Computed density and volume per atom for crystals that contain thallium

We calculated the density and volume per atom of 10 crystals that contain thallium with PBEsol, using GPAW, and collected the results in this table. Unlike the other columns, the mean atomic mass is simply worked out from each formula.

| crystal | structure | mean atomic mass (u) | density (g/cm³) | volume per atom (Å³) |
|---|---|---|---|---|
| TlPt5Si | P4/mmm | 173 | 17.896 | 16.01 |
| TlPbI2Cl | P4/mmm | 140 | 5.481 | 42.46 |
| TlCuSe2 | I-42d | 106 | 7.036 | 25.13 |
| Tl2HgBiF6 | Fm-3m | 93 | 7.551 | 20.50 |
| Y2TlP3 | P-6m2 | 79 | 5.828 | 22.56 |
| K2AlTlBr6 | Fm-3m | 79 | 3.832 | 34.19 |
| CsRbTlSbCl6 | F-43m | 76 | 3.647 | 34.47 |
| CsRbScTlCl6 | F-43m | 68 | 3.499 | 32.29 |
| MnTlF3 | cubic perovskite | 63 | 6.919 | 15.18 |
| MgZnTl2H6 | Fm-3m | 50 | 7.057 | 11.87 |

The density and the volume per atom mostly move in opposite directions, so a higher density usually means a smaller volume per atom. Not every pair fits. The density of TlPbI2Cl is higher than that of CsRbScTlCl6 (5.481 g/cm³ against 3.499 g/cm³), and still the volume per atom of TlPbI2Cl is larger (42.46 Å³ against 32.29 Å³). Why is TlPbI2Cl denser than CsRbScTlCl6 when its volume per atom is larger? Its mean atomic mass is 140 u, against 68 u for CsRbScTlCl6. Density is that mass divided by the volume per atom, so the heavier atoms decide it. TlPt5Si and MgZnTl2H6 also go against the trend. TlPt5Si has the higher density (17.896 g/cm³ against 7.057 g/cm³), yet its volume per atom is larger (16.01 Å³ against 11.87 Å³). The mean atomic mass explains why TlPt5Si is denser than MgZnTl2H6 despite its larger volume per atom: 173 u for TlPt5Si against 50 u for MgZnTl2H6. With density equal to mean atomic mass over volume per atom, the higher mass wins out over the extra volume. The mean volume per atom is 36.41 Å³ across the 3 crystals that contain chlorine, compared with 20.78 Å³ across the others. Although the density of TlCuSe2 (7.036 g/cm³) is close to that of MgZnTl2H6 (7.057 g/cm³), the volume per atom is quite different: 25.13 Å³ for TlCuSe2 and 11.87 Å³ for MgZnTl2H6. At 42.46 Å³, the volume per atom of TlPbI2Cl is the largest volume per atom here. The smallest volume per atom is that of MgZnTl2H6, at 11.87 Å³.